Point defects in crystals that contain tellurium: change in volume per atom and maximum gap near the Fermi level

The table lists change in volume per atom and maximum gap near the Fermi level for 18 point defects in crystals that contain tellurium, calculated with PBEsol in the unnamed code.

| crystal | crystal structure | defect | change in volume (%) | max. gap near the Fermi level (eV) |
|---|---|---|---|---|
| ZnInAsTe | R3m | Cl-doped, cell of 28 atoms | 0.351 | 0.2 |
| Pb6Te2Se3S | C2/m | 16.7% Cl | 0.235 | 0.2 |
| SrGa2Te4 | Cccm | Ba-doped, cell of 28 atoms | 1.552 | 0.3 |
| Zn6TeSe3S2 | P2 | P-doped, cell of 24 atoms | -1.466 | 0.3 |
| Mg2Zn2Hg3Te7 | Cm | 4.76% Sb | -0.240 | 0.4 |
| ZnTe | zinc blende | 12.5% Cl | -0.602 | 0.5 |
| ZnAg2SiTe4 | I-4 | Sb-doped, cell of 40 atoms | -0.226 | 0.5 |
| GaCd2AgTe4 | I-42m | Zn-doped, cell of 32 atoms | -0.509 | 0.5 |
| Zn5HgTe5Se | P3m1 | Li-doped, cell of 36 atoms | -0.122 | 0.6 |
| MgCd5Te6 | P3m1 | Cu-doped, cell of 36 atoms | -1.985 | 0.7 |
| Al2CuAgTe4 | I-4 | Bi-doped, cell of 32 atoms | 0.502 | 0.8 |
| Zn3CdTe4 | Pm | 16.7% Al | 1.681 | 0.8 |
| Zn2TeSe | P-4m2 | As-doped, cell of 32 atoms | -0.371 | 0.9 |
| Zn5CdTe6 | Cm | I-doped, cell of 24 atoms | 2.232 | 0.9 |
| Mg2Cd2Te3Se | C2 | 16.7% Sb | -0.288 | 0.9 |
| AlAgTe2 | I-42d | Zn-doped, cell of 32 atoms | 0.258 | 1.0 |
| Zn2AlCuTe4 | I-42m | In-doped, cell of 40 atoms | 0.989 | 1.0 |
| Mg2Zn3Te5 | R3m | As-doped, cell of 40 atoms | -1.308 | 1.3 |

Of all crystals here, I-doped Zn5CdTe6 has the largest change in volume per atom and Cu-doped MgCd5Te6 the smallest. In this table the change in volume per atom and the maximum gap near the Fermi level show no clear relation. Averaged over the 4 crystals that contain magnesium, the change in volume per atom is -0.955 %. The remaining crystals average 0.322 %.